**Calculated lattice parameter a and formation energy of crystals of space group I-42m that contain lead**

The following 15 crystals of space group I-42m that contain lead are shown with lattice parameter a and formation energy. The calculations used PBEsol and were run in the unnamed code. The mean atomic mass needs no calculation. The formula alone fixes it.

| crystal | a (Å) | mean atomic mass (u) | formation energy (eV/atom) |
|---|---|---|---|
| In4SnPb3 | 8.41 | 149.9 | 0.078 |
| In4Sn3Pb | 8.28 | 127.8 | 0.039 |
| Cd4Sn3Pb | 8.19 | 126.6 | 0.118 |
| Ga4Sn3Pb | 7.76 | 105.3 | 0.073 |
| Li2HgPbTe4 | 6.45 | 116.5 | −0.371 |
| Ge4SnPb3 | 6.27 | 128.9 | 0.224 |
| Cu2HgPbTe4 | 6.23 | 130.7 | −0.065 |
| BaZr2PbO6 | 5.83 | 62.3 | −2.948 |
| SrZr2PbO6 | 5.75 | 57.3 | −2.945 |
| ZnCu2PbSe4 | 5.75 | 89.4 | −0.291 |
| SrHf2PbO6 | 5.73 | 74.8 | −2.991 |
| CaZr2PbO6 | 5.68 | 52.6 | −2.920 |
| SrRu2PbO6 | 5.50 | 59.3 | −1.441 |
| ZnCu2PbS4 | 5.47 | 66.0 | −0.390 |
| CaTi2PbO6 | 5.43 | 43.9 | −2.790 |

A larger lattice parameter a goes with a higher mean atomic mass in most cases here. Compare Cd4Sn3Pb and Cu2HgPbTe4. The lattice parameter a is larger for Cd4Sn3Pb (8.19 Å) than for Cu2HgPbTe4 (6.23 Å). The mean atomic mass is lower for Cd4Sn3Pb (126.6 u) than for Cu2HgPbTe4 (130.7 u). The lattice parameter a grows at every step along CaZr2PbO6 5.68 Å, SrZr2PbO6 5.75 Å, BaZr2PbO6 5.83 Å, where one element moves down its group. Of these crystals, 5 contain tin. Their mean lattice parameter a is 7.78 Å, against 5.78 Å for the others.